This brief covers 8 point defects in crystals that contain silicon. The distance to the site's neighbours and change in volume per atom in the table come from my PET-OMAD-S calculations in UPET.

```
crystal   crystal structure                      defect  mean distance to neighbours (Å)  change in volume (%)
Hf2SiAs3              P-4m2  Pb-doped, cell of 24 atoms                           2.7854                   2.7
Si2GeSn               P-4m2  Bi-doped, cell of 32 atoms                           2.7054                   2.4
TaNbSi2                Pmm2                    12.5% As                           2.8892                   1.2
WMoSi4                   P2  Nb-doped, cell of 36 atoms                           2.6310                   0.6
PtSi                   Pnma                    6.25% Ga                           2.6442                   0.3
ZrTi3Si4                 Pm  Nb-doped, cell of 32 atoms                           2.6318                   0.2
SiGeC                  C2/m                    12.5% Ga                           2.0047                   0.2
Pt2MoSi3             Pmc2_1                      25% Pd                           2.4469                  -0.4
```

I find the largest change in volume per atom for Pb-doped Hf2SiAs3 (2.7 %) and the smallest for Pt2MoSi3 with 25% Pd (-0.4 %). As a rule, the change in volume per atom is larger where the distance to the site's neighbours is larger, with some exceptions. TaNbSi2 with 12.5% As and Pb-doped Hf2SiAs3 do not fit the tendency. With 2.8892 Å against 2.7854 Å, TaNbSi2 with 12.5% As has the larger distance to the site's neighbours, while its change in volume per atom of 1.2 % is smaller than the 2.7 % of Pb-doped Hf2SiAs3.